This log entry collects the transverse speed of sound, bulk modulus, density and band gap of 12 crystals that contain aluminium, calculated at the PBE level in VASP.

| crystal | transverse speed of sound (km/s) | bulk modulus (GPa) | density (g/cm³) | band gap (eV) |
|---|---|---|---|---|
| Al2In2AsP3 (Cmm2) | 3.07 | 67 | 3.89 | 1.184 |
| AlCuAsBr (I2_12_12_1) | 1.85 | 27 | 3.95 | 1.083 |
| Al2GaIn3N6 (P31m) | 3.59 | 147 | 5.67 | 0.695 |
| YAlIn2N4 (Cm) | 3.03 | 128 | 5.52 | 0.671 |
| AlAs (Pa-3) | 3.30 | 66 | 3.91 | 0.313 |
| Al4Co3Rh (Im-3m) | 4.02 | 183 | 6.62 | 0.000 |
| TiAlCo2 (P4/mmm) | 3.75 | 172 | 6.41 | 0.000 |
| TiAl3 (Cu3Au type) | 4.53 | 107 | 3.39 | 0.000 |
| ZrAlB4 (Pmmm) | 5.32 | 216 | 4.73 | 0.000 |
| AlGaBiSb (Pmm2) | 2.06 | 42 | 5.59 | 0.000 |
| AlIn (R-3m) | 1.00 | 47 | 5.28 | 0.000 |
| AlGa2InSb4 (Cm) | 2.24 | 43 | 5.04 | 0.000 |

At the top of the range sits ZrAlB4, with a transverse speed of sound of 5.32 km/s. AlIn is at the bottom with 1.00 km/s. On the whole, bulk modulus and transverse speed of sound rise together. Where the bulk modulus is higher, the transverse speed of sound is mostly higher too. Compared with TiAl3, Al2GaIn3N6 has a higher bulk modulus, 147 GPa against 107 GPa, and nevertheless a lower transverse speed of sound, 3.59 km/s against 4.53 km/s.